### On the elastic constant C13, formation energy and Debye temperature of crystals that contain tin

Listed below are the elastic constant C13, formation energy and Debye temperature of 14 crystals that contain tin, each of them calculated at the PBEsol level with the unnamed code.

\begin{tabular}{lrrrr}
\hline
crystal & structure & C13 (GPa) & formation energy (eV/atom) & elastic Debye temperature (K) \\
\hline
AgSnBi & R-3m & 35.3 & 0.0609 & 144 \\
CuAuPdSn2 & P3m1 & 79.2 & -0.2261 & 159 \\
In2Ni3Sn & P6/mmm & 63.7 & -0.2466 & 329 \\
Sn5Te4Se & I4/mmm & 4.8 & -0.3114 & 223 \\
V2SnC & P6\_3/mmc & 127.0 & -0.4388 & 470 \\
MgAg2SnSe4 & I-42m & 46.4 & -0.4414 & 175 \\
Th2Sn & I4/mcm & 59.3 & -0.4580 & 200 \\
SnPb4Se5 & I4/mmm & 11.3 & -0.5199 & 212 \\
Mg4Si3SnN8 & P3m1 & 75.8 & -0.7745 & 652 \\
ZnCdSn2O4 & P4/mmm & 96.1 & -0.9086 & 308 \\
Li2BeSnS4 & I-4 & 40.6 & -0.9790 & 340 \\
MgSnO3 & R32 & 94.5 & -2.1466 & 557 \\
BaCaSn2O6 & P4/mmm & 82.3 & -2.2309 & 519 \\
Hf2SiSnO8 & I-4m2 & 143.0 & -2.7844 & 447 \\
\hline
\end{tabular}

- Of all the crystals listed, AgSnBi shows the highest formation energy (0.0609 eV/atom), while the lowest formation energy belongs to Hf2SiSnO8 (−2.7844 eV/atom).
- Broadly speaking, the formation energy falls as the Debye temperature rises in this set, so that crystals with a higher Debye temperature mostly show a lower formation energy.
- An exception can be seen in In2Ni3Sn compared with Th2Sn, since In2Ni3Sn has a higher Debye temperature (329 K as opposed to 200 K) but a higher formation energy (−0.2466 eV/atom as opposed to −0.4580 eV/atom).
- Averaging the formation energy separately gives −2.0176 eV/atom for the 4 crystals that contain oxygen and −0.4335 eV/atom for the rest of the table.